The table covers 11 crystals that contain selenium. Its columns give the band gap and mean nearest-neighbour distance, computed with RPBE in VASP.

```
crystal    structure  band gap (eV)  mean nearest-neighbour distance (Å)
GaInSe2       P4/mmm          0.000                                2.903
AgSbSe2       P4/mmm          0.000                                2.854
Hg2TeSe         P3m1          0.000                                2.802
Cd2TeSe         P3m1          0.252                                2.775
Sr2CuWSe6      Fm-3m          0.000                                2.744
HgCdSe2         P3m1          0.000                                2.737
MgHgSe2         P3m1          0.304                                2.666
MgCdSe2          R3m          1.323                                2.650
Zn2TeSe         P3m1          0.493                                2.572
Zn2SeS          P3m1          1.403                                2.422
Sc2SeO2       I4/mmm          1.188                                2.320
```

Compare the band gap with the mean nearest-neighbour distance. In most cases the crystal whose band gap is larger has the smaller mean nearest-neighbour distance. Cd2TeSe and HgCdSe2 break the pattern. With 0.252 eV against 0.000 eV, Cd2TeSe has the larger band gap. Its mean nearest-neighbour distance of 2.775 Å is larger than the 2.737 Å of HgCdSe2. Going down a group gives a clean trend here: Zn2TeSe 0.493 eV, Cd2TeSe 0.252 eV, Hg2TeSe 0.000 eV. The band gap decreases each time.